Below are 11 elemental crystals with their Drude plasma energy, product of resistivity and mean free path and density of states near the Fermi level, all computed at the WC level using FLEUR. Geometries were relaxed with PBE before the runs reported here.

| crystal | Drude plasma energy (eV) | resistivity × mean free path (×10⁻¹⁶ Ω m²) | DOS within 0.2 eV of the Fermi level (states/eV per atom) |
|---|---|---|---|
| Pd (fcc) | 7.026 | 4.310 | 2.2 |
| Ni (fcc) | 7.004 | 4.079 | 1.7 |
| Ta (bcc) | 8.778 | 4.252 | 1.4 |
| Co (fcc) | 7.365 | 4.572 | 1.2 |
| Ru (fcc) | 10.357 | 3.562 | 1.1 |
| Ir (fcc) | 10.414 | 3.747 | 1.0 |
| Mo (bcc) | 8.530 | 6.105 | 0.6 |
| Li (fcc) | 6.659 | 9.380 | 0.5 |
| W (bcc) | 7.517 | 8.309 | 0.5 |
| Cu (fcc) | 8.865 | 6.763 | 0.3 |
| Ag (fcc) | 8.945 | 8.703 | 0.3 |

Broadly, a larger product of resistivity and mean free path goes with a lower density of states near the Fermi level in this set. Compare Pd and Ru: Pd has the larger product of resistivity and mean free path, 4.310 ×10⁻¹⁶ Ω m² against 3.562 ×10⁻¹⁶ Ω m², yet its density of states near the Fermi level of 2.2 states/eV per atom is higher than the 1.1 states/eV per atom found for Ru. With almost equal products of resistivity and mean free path, 4.310 ×10⁻¹⁶ Ω m² for Pd and 4.252 ×10⁻¹⁶ Ω m² for Ta, the two still differ clearly in density of states near the Fermi level: 2.2 states/eV per atom against 1.4 states/eV per atom. Of all entries, Li has the largest product of resistivity and mean free path, at 9.380 ×10⁻¹⁶ Ω m², and Ru the smallest, at 3.562 ×10⁻¹⁶ Ω m².